**A table of maximum atomic spin moment and formation energy for crystals with the spinel structure that contain selenium**

For 12 crystals with the spinel structure that contain selenium, the maximum atomic spin moment and formation energy were computed with PBE. The program used was VASP. The table summarises the results.

```json
[
  {"crystal": "CaMn2Se4", "max. spin moment of an atom (μB)": 3.8, "formation energy (eV/atom)": -0.73},
  {"crystal": "Cr2CdSe4", "max. spin moment of an atom (μB)": 3.0, "formation energy (eV/atom)": -0.56},
  {"crystal": "Mn2ZnSe4", "max. spin moment of an atom (μB)": 3.8, "formation energy (eV/atom)": -0.50},
  {"crystal": "Cr2CuSe4", "max. spin moment of an atom (μB)": 2.8, "formation energy (eV/atom)": -0.48},
  {"crystal": "CaNi2Se4", "max. spin moment of an atom (μB)": 0.5, "formation energy (eV/atom)": -0.48},
  {"crystal": "MgCr2Se4", "max. spin moment of an atom (μB)": 3.0, "formation energy (eV/atom)": -0.73},
  {"crystal": "ZnCr2Se4", "max. spin moment of an atom (μB)": 3.0, "formation energy (eV/atom)": -0.59},
  {"crystal": "ZnFe2Se4", "max. spin moment of an atom (μB)": 1.0, "formation energy (eV/atom)": -0.29},
  {"crystal": "V2ZnSe4", "max. spin moment of an atom (μB)": 1.9, "formation energy (eV/atom)": -0.65},
  {"crystal": "Y2MnSe4", "max. spin moment of an atom (μB)": 4.3, "formation energy (eV/atom)": -1.48},
  {"crystal": "LiMn2Se4", "max. spin moment of an atom (μB)": 3.4, "formation energy (eV/atom)": -0.62},
  {"crystal": "CaFe2Se4", "max. spin moment of an atom (μB)": 1.1, "formation energy (eV/atom)": -0.46}
]
```

The maximum atomic spin moment ranges from 0.5 μB for CaNi2Se4 to 4.3 μB for Y2MnSe4. Broadly speaking, the formation energy decreases as the maximum atomic spin moment increases in this set, so that a larger maximum atomic spin moment generally means a lower formation energy. The tendency does not hold for every pair. Compare Mn2ZnSe4 and V2ZnSe4: Mn2ZnSe4 has the larger maximum atomic spin moment (3.8 μB against 1.9 μB), while its formation energy is higher (-0.50 eV/atom against -0.65 eV/atom). LiMn2Se4 and MgCr2Se4 likewise do not follow the pattern. Of the two, LiMn2Se4 has the larger maximum atomic spin moment (3.4 μB, compared with 3.0 μB for MgCr2Se4). Its formation energy, however, is higher, with -0.62 eV/atom for LiMn2Se4 and -0.73 eV/atom for MgCr2Se4. Of the crystals in the table, 4 contain manganese. Their mean maximum atomic spin moment is 3.8 μB, whereas the remaining crystals have a mean of 2.0 μB.